## Computed band gap on the k-point mesh and volume per atom across a set of crystals that contain potassium

Using VASP, the band gap on the k-point mesh and volume per atom of the 11 crystals that contain potassium collected in this table were computed with PBE+U. Zero stands for any gap under 0.1 eV.

\begin{tabular}{lrrr}
\hline
crystal & structure & gap on the k-point mesh (eV) & volume per atom (Å³) \\
\hline
KTl2FeF6 & Fm-3m & 4.11 & 18.4 \\
KNa2Mn2F7 & I4/mmm & 3.38 & 15.2 \\
K2NaFe2F7 & Ccce & 3.06 & 15.3 \\
K2VF5 & C2/m & 2.64 & 16.1 \\
K2LiNiF6 & Fm-3m & 2.34 & 13.1 \\
K8CrO6 & P6\_3cm & 1.64 & 21.3 \\
K5MnF9 & Pmc2\_1 & 1.41 & 18.2 \\
KNaMn2O3 & P2\_12\_12\_1 & 1.27 & 15.4 \\
KNaMn4O8 & Pmmn & 0.53 & 13.5 \\
KVCrO5 & Pmn2\_1 & 0.50 & 15.4 \\
KNiW2O8 & P-3m1 & 0.00 & 17.8 \\
\hline
\end{tabular}

Comparing the volume per atom with the band gap on the k-point mesh across the table reveals no systematic trend. The 4 crystals that contain sodium have a mean volume per atom of 14.8 Å³, compared with 17.2 Å³ for the rest.